For this part of the report, 10 crystals that contain silicon were calculated with PBEsol in VASP, and their density, formation energy and volume per atom are given in the table.

| crystal | structure | density (g/cm³) | formation energy (eV/atom) | volume per atom (Å³) |
|---|---|---|---|---|
| LiSiGe | R3m | 3.21 | -0.0687 | 18.58 |
| Si5Sn | P2/m | 3.26 | 0.0797 | 22.03 |
| Si5Ge7 | Pm | 4.17 | 0.0129 | 21.54 |
| ZnSiAs2 | P3m1 | 4.67 | -0.0541 | 21.65 |
| SiGe4 | C2/m | 4.78 | 0.0093 | 22.16 |
| ZrVSi4 | P2/c | 4.90 | -0.5557 | 14.39 |
| Ti4AlSi4Ge3 | C2 | 5.15 | -0.5474 | 14.73 |
| Si2Sn3C3 | P3m1 | 5.63 | 0.7350 | 16.53 |
| SiGeSnPb | Pmm2 | 6.09 | 0.2354 | 29.09 |
| Ta2Ni3Ru2Si8 | R3m | 7.31 | -0.3560 | 14.61 |

When the crystals were compared, those with a larger volume per atom mostly also had a higher formation energy. This did not hold for SiGe4 and Si2Sn3C3. The volume per atom of SiGe4 was larger, 22.16 Å³ against 16.53 Å³, yet its formation energy was lower, 0.0093 eV/atom against 0.7350 eV/atom. The 3 crystals that contain tin had a mean formation energy of 0.3500 eV/atom, while the mean for the remaining crystals was -0.2228 eV/atom.